Below are 11 films with (010) faces. For each, the table gives ionisation energy, band gap and electron affinity, calculated with RPBE in SIESTA 5.4.2. Each crystal structure was first relaxed with PBE, then used in these calculations.

| crystal | crystal structure | film | ionisation energy (eV) | band gap (eV) | electron affinity (eV) |
|---|---|---|---|---|---|
| Sc2TiSiO7(010) | Cm | 13.2 Å | 5.966 | 3.7 | 2.262 |
| Na3ScCl6(010) | P2_1/c | 14.4 Å | 6.713 | 3.3 | 3.439 |
| ZrO2(010) | P2_1/c | 10.5 Å | 3.257 | 2.3 | 0.972 |
| NbVO5(010) | Cm | 3.7 Å | 6.603 | 2.2 | 4.372 |
| Ge2N2O(010) | Cmc2_1 | 11.7 Å | 6.413 | 1.7 | 4.696 |
| SiGeN2O(010) | Cm | 7.5 Å | 6.189 | 1.5 | 4.673 |
| GaCuTeSe(010) | Cc | 12.5 Å | 4.728 | 1.0 | 3.742 |
| Ba3Cd2As4(010) | C2/m | 4.7 Å | 2.281 | 0.6 | 1.650 |
| GeSnN2(010) | Ima2 | 11.7 Å | 4.204 | 0.6 | 3.580 |
| ScAl3Ga2N6(010) | C2/m | 13.4 Å | 4.698 | 0.5 | 4.202 |
| YSc2N3(010) | C2/m | 14.8 Å | 2.240 | 0.2 | 2.086 |

In most cases, the ionisation energy is higher when the electron affinity is larger. This is a tendency, not a law. Take SiGeN2O(010) and Na3ScCl6(010). SiGeN2O(010) has the larger electron affinity, 4.673 eV against 3.439 eV. But its ionisation energy is lower, 6.189 eV against 6.713 eV.

This is not the only exception. GeSnN2(010) has a larger electron affinity than Sc2TiSiO7(010), at 3.580 eV against 2.262 eV. But the ionisation energy of GeSnN2(010) is lower than that of Sc2TiSiO7(010): 4.204 eV compared with 5.966 eV. The 5 crystals that contain oxygen have a mean ionisation energy of 5.686 eV. The others average 4.144 eV. Ionisation energy spans from 2.240 eV for YSc2N3(010) to 6.713 eV for Na3ScCl6(010). So Na3ScCl6(010) has the highest ionisation energy and YSc2N3(010) the lowest ionisation energy.